**Table of computed maximum shift of a host atom and density of states near the Fermi level for point defects in crystals that contain silicon**

Below we give the maximum shift of a host atom and density of states near the Fermi level for 16 point defects in crystals that contain silicon, as calculated with PBEsol in the unnamed plane-wave code.

| crystal | crystal structure | defect | max. shift of a host atom (Å) | DOS within 0.4 eV of the Fermi level (states/eV per atom) |
|---|---|---|---|---|
| NiPtSi2 | Pmc2_1 | Pt-on-Ni antisite, cell of 32 atoms | 0.123 | 0.264 |
| BaSi2 | CdI2 type | Si-on-Ba antisite, cell of 27 atoms | 0.196 | 0.375 |
| TaSi2C3 | P3m1 | Ta vacancy (site 1 of 2), cell of 47 atoms | 0.174 | 0.182 |
| Pt4Si3Ge | Pm | Si-on-Pt antisite (site 4 of 4), cell of 32 atoms | 0.207 | 0.295 |
| CoNiPtSi3 | R3m | Pt-on-Ni antisite, cell of 24 atoms | 0.158 | 0.482 |
| Si5C3 | P3m1 | C interstitial, cell of 33 atoms | 0.961 | 0.144 |
| Si7C | Cm | Si-on-C antisite, −0.75% biaxial strain in the (001) plane, cell of 32 atoms | 0.357 | 0.079 |
| Ti3WSi8 | Amm2 | Ti vacancy (site 2 of 2), cell of 35 atoms | 0.194 | 0.350 |
| Ni2PtIrSi4 | Pm | Ni interstitial, cell of 33 atoms | 0.227 | 0.262 |
| SiGeSn2 | P3m1 | Sn vacancy (next to 1 Ge and 3 Sn), cell of 31 atoms | 0.634 | 0.271 |
| MnSi | P2_13 | Si vacancy, cell of 31 atoms | 0.056 | 0.804 |
| PtSi | Pnma | Si interstitial, cell of 33 atoms | 0.372 | 0.326 |
| Ti3MoSi2C6 | C2 | C vacancy (site 1 of 3), cell of 35 atoms | 0.152 | 0.469 |
| Hf2V2SiGe | P4mm | Hf vacancy (13-fold site), cell of 23 atoms | 0.087 | 0.636 |
| TaSi3C4 | Cm | C vacancy (site 3 of 4), cell of 23 atoms | 1.499 | 0.276 |
| Ti3VSi2C2 | P3m1 | C vacancy (next to 6 Ti), cell of 31 atoms | 0.047 | 0.534 |

A larger maximum shift of a host atom mostly goes with a lower density of states near the Fermi level in this set. The Si interstitial in PtSi and the Ta vacancy in TaSi2C3 illustrate a departure: the maximum shift of a host atom is 0.372 Å for the Si interstitial in PtSi and 0.174 Å for the Ta vacancy in TaSi2C3, but the density of states near the Fermi level of the Si interstitial in PtSi (0.326 states/eV per atom) is higher than that of the Ta vacancy in TaSi2C3 (0.182 states/eV per atom). The trend also fails for the Si-on-Ba antisite in BaSi2 relative to the Pt-on-Ni antisite in NiPtSi2. For the Si-on-Ba antisite in BaSi2 we obtain a maximum shift of a host atom of 0.196 Å and a density of states near the Fermi level of 0.375 states/eV per atom, and for the Pt-on-Ni antisite in NiPtSi2 the values are 0.123 Å and 0.264 states/eV per atom. Thus the Si-on-Ba antisite in BaSi2 has the larger maximum shift of a host atom but the higher density of states near the Fermi level. Of all entries, the Si vacancy in MnSi shows the highest density of states near the Fermi level, at 0.804 states/eV per atom, while the Si-on-C antisite in Si7C shows the lowest density of states near the Fermi level, at 0.079 states/eV per atom.